### Films that contain iron: work function, density of states near the Fermi level and net spin moment per atom

Each row gives work function, density of states near the Fermi level and net spin moment per atom for one of 9 films that contain iron. The numbers were calculated with optB86b-vdW, using VASP 6.6.1. The crystal structures were relaxed beforehand with PBEsol.

| crystal | crystal structure | film | work function (eV) | DOS within 0.2 eV of the Fermi level (states/eV per atom) | net moment per atom (μB) |
|---|---|---|---|---|---|
| Fe2MoB4(001) | Immm | 6.3 Å | 4.80 | 0.6 | 0.44 |
| MnAl2FeGe2(100) | – | 8 Å, Fe at the surface | 4.67 | 0.6 | 0.65 |
| AlFeCo2(010) | – | 8 Å, Al at the surface | 4.83 | 1.0 | 1.18 |
| Fe2B(101) | I4/mcm | 6.4 Å | 4.54 | 0.9 | 1.34 |
| FeNi(110) | P4/mmm | 8.7 Å | 4.82 | 0.9 | 1.68 |
| FeCo2Ru(010) | – | 8 Å, Ru at the surface | 5.27 | 1.4 | 1.72 |
| Fe3Ni(010) | Cmmm | 7.8 Å | 5.00 | 1.0 | 2.10 |
| FeCo(010) | – | 8 Å, Fe at the surface | 5.11 | 1.0 | 2.19 |
| MnFeCo2(010) | – | 8 Å, Mn at the surface | 5.01 | 1.0 | 2.26 |

A larger work function mostly goes with a larger net spin moment per atom here. Compare Fe2MoB4(001) (work function 4.80 eV, net spin moment per atom 0.44 μB) with Fe2B(101) (work function 4.54 eV, net spin moment per atom 1.34 μB). Here the crystal with the larger work function has the smaller net spin moment per atom. The work function of Fe2MoB4(001) (4.80 eV) is close to that of FeNi(110) (4.82 eV). The net spin moment per atom, however, is 0.44 μB for Fe2MoB4(001) and 1.68 μB for FeNi(110).